## Calculated lattice parameter a and density of crystals of space group I4_1/amd that contain silver

Listed here are 14 crystals of space group I4_1/amd that contain silver with their lattice parameter a and density. The values come from calculations with PBEsol, run in the unnamed plane-wave code.

| crystal | a (Å) | density (g/cm³) |
|---|---|---|
| LiAg | 3.915 | 6.13 |
| ZnAg2O4 | 5.789 | 6.29 |
| CaAg2O2 | 5.471 | 6.33 |
| SrAg2O2 | 5.589 | 6.82 |
| HoAgS2 | 5.347 | 6.83 |
| AlAg | 3.978 | 6.89 |
| BaAg2O2 | 5.810 | 7.10 |
| LuAgS2 | 5.294 | 7.15 |
| HoAgSe2 | 5.600 | 7.77 |
| TiAg | 4.095 | 7.79 |
| HoAgTe2 | 6.016 | 7.90 |
| Ag2PbO2 | 5.581 | 9.16 |
| NiAg | 3.764 | 10.27 |
| AgPt | 4.042 | 16.01 |

Between LiAg, at 6.13 g/cm³, and AgPt, at 16.01 g/cm³, lie all other densities of the table. No clear relation between lattice parameter a and density appears in this table. Down one group of the periodic table, with only one element changed, the density rises at each step: CaAg2O2 6.33 g/cm³, SrAg2O2 6.82 g/cm³, BaAg2O2 7.10 g/cm³.